Table of point defects in crystals that contain platinum with computed defect formation energy and density of states near the Fermi level

The table below lists defect formation energy and density of states near the Fermi level for 14 point defects in crystals that contain platinum, all calculated with r2SCAN+D3(BJ) in GPAW.

```
crystal      crystal structure                                                      defect  defect formation energy (eV)  DOS within 0.4 eV of the Fermi level (states/eV per atom)
Zr2Pt3Se7S3               P3m1                  Pt vacancy (site 1 of 3), cell of 44 atoms                          4.42                                                      0.312
PtSnSe3S                  P3m1                            H interstitial, cell of 25 atoms                          0.60                                                      0.265
PtTeSe                   P-3m1                           Te interstitial, cell of 25 atoms                          2.70                                                      0.325
PtSeS                    P-3m1                                Pt vacancy, cell of 23 atoms                          3.73                                                      0.229
Pt3TeSe5                  P3m1                  Pt vacancy (site 2 of 3), cell of 35 atoms                          2.83                                                      0.313
Pt3Se4S2                  P3m1                  Pt vacancy (site 3 of 3), cell of 35 atoms                          4.07                                                      0.334
ZrPtTeSe3                 P3m1                           Zr interstitial, cell of 25 atoms                         -1.54                                                      0.456
PtPBr                     P3m1                                 P vacancy, cell of 26 atoms                          2.28                                                      0.332
Pt5TeSe8S                 P3m1                  Pt vacancy (site 5 of 5), cell of 44 atoms                          2.68                                                      0.269
PtSnSe4                  P-3m1          Sn-on-Se antisite (next to 3 Pt), cell of 24 atoms                          0.77                                                      0.261
ZrPtSe2S2                 P3m1                         Se-on-Pt antisite, cell of 24 atoms                          2.16                                                      0.124
Pt2Se3S                   P3m1                            H interstitial, cell of 25 atoms                          0.68                                                      0.182
Pt2TeSe2S                 P3m1         Pt vacancy (next to 3 S and 3 Te), cell of 23 atoms                          3.04                                                      0.372
Pt3TeSe4S                   Cm  Te-on-Pt antisite (next to 2 S and 4 Se), cell of 27 atoms                          1.72                                                      0.249
```

For these crystals, the defect formation energy does not follow the density of states near the Fermi level in any consistent way. Taking the 9 crystals that contain sulfur on their own gives a mean density of states near the Fermi level of 0.260 states/eV per atom, against 0.337 states/eV per atom for the others. Of all entries, the Zr interstitial in ZrPtTeSe3 has the highest density of states near the Fermi level, at 0.456 states/eV per atom, and the Se-on-Pt antisite in ZrPtSe2S2 the lowest, at 0.124 states/eV per atom. Defect energies here are for neutral defects, with atoms taken from or given to the pure elements.